**Table of Young's modulus, density, Poisson's ratio and transverse speed of sound for crystals that contain hafnium**

Listed here are Young's modulus, density, Poisson's ratio and transverse speed of sound for 8 crystals that contain hafnium. They were obtained from calculations with SevenNet at the SevenNet-l3i5 level.

| crystal | Young's modulus (GPa) | density (g/cm³) | Poisson's ratio | transverse speed of sound (km/s) |
|---|---|---|---|---|
| HfO2 (fluorite) | 291 | 10.7 | 0.3079 | 3.2 |
| Hf2Cr3CN4 (R-3m) | 266 | 9.5 | 0.3448 | 3.2 |
| HfZn4SnO8 (P2/m) | 152 | 6.7 | 0.3300 | 2.9 |
| HfZn2SiO6 (R3) | 88 | 6.8 | 0.3908 | 2.2 |
| HfTaSi (Ima2) | 169 | 12.3 | 0.3304 | 2.3 |
| SrCaHf2O4F4 (Pm) | 135 | 6.6 | 0.3145 | 2.8 |
| HfZnF6 (Fm-3m) | 80 | 4.5 | 0.3461 | 2.6 |
| Zr3HfNbN5 (Imm2) | 293 | 8.6 | 0.3152 | 3.6 |

The highest density in the table belongs to HfTaSi (12.3 g/cm³), the lowest to HfZnF6 (4.5 g/cm³). The density and the Young's modulus broadly rise together: a higher density usually comes with a higher Young's modulus. HfTaSi and Zr3HfNbN5 do not follow this tendency. HfTaSi has the higher density (12.3 g/cm³ against 8.6 g/cm³), but its Young's modulus (169 GPa) is lower than that of Zr3HfNbN5 (293 GPa). Averaged over the 3 crystals that contain zinc, the density is 6.0 g/cm³, against 9.5 g/cm³ for the remaining crystals.